The table lists Young's modulus, elastic constant C44 and formation energy for 14 crystals of space group P-6m2. All values were calculated with PET-MAD-S 1.6 in UPET.

| crystal | Young's modulus (GPa) | C44 (GPa) | formation energy (eV/atom) |
|---|---|---|---|
| KIn2TlC2 | 67 | 15 | 0.7458 |
| Zr7Nb2 | 104 | 25 | 0.0707 |
| TaW2CN2 | 427 | 170 | -0.5863 |
| NbW2CN2 | 422 | 178 | -0.6094 |
| V6AlSiC4 | 354 | 160 | -0.6260 |
| TaMo2CN2 | 406 | 144 | -0.6811 |
| Sc2AgSnN4 | 123 | 72 | -0.6989 |
| HfMo2N3 | 421 | 223 | -0.8109 |
| Sr2Ag2SbAs | 75 | 27 | -0.8877 |
| TaNb2CN2 | 474 | 166 | -1.0853 |
| Ta2VN3 | 559 | 219 | -1.3405 |
| ZrTaNb2N4 | 429 | 171 | -1.4788 |
| CsSr2AsI2 | 21 | 14 | -1.6959 |
| KSr2AsCl2 | 31 | 11 | -1.9676 |

For the elastic constant C44, KSr2AsCl2 marks the low end of the table and HfMo2N3 the high end. Crystals with a higher elastic constant C44 mostly have a higher Young's modulus as well.

The tendency does not hold for HfMo2N3 and TaNb2CN2. HfMo2N3 has a higher elastic constant C44 (223 GPa vs. 166 GPa). Its Young's modulus is nonetheless lower (421 GPa vs. 474 GPa). The mean elastic constant C44 is 168 GPa among the 8 crystals that contain nitrogen. It is 42 GPa among the others.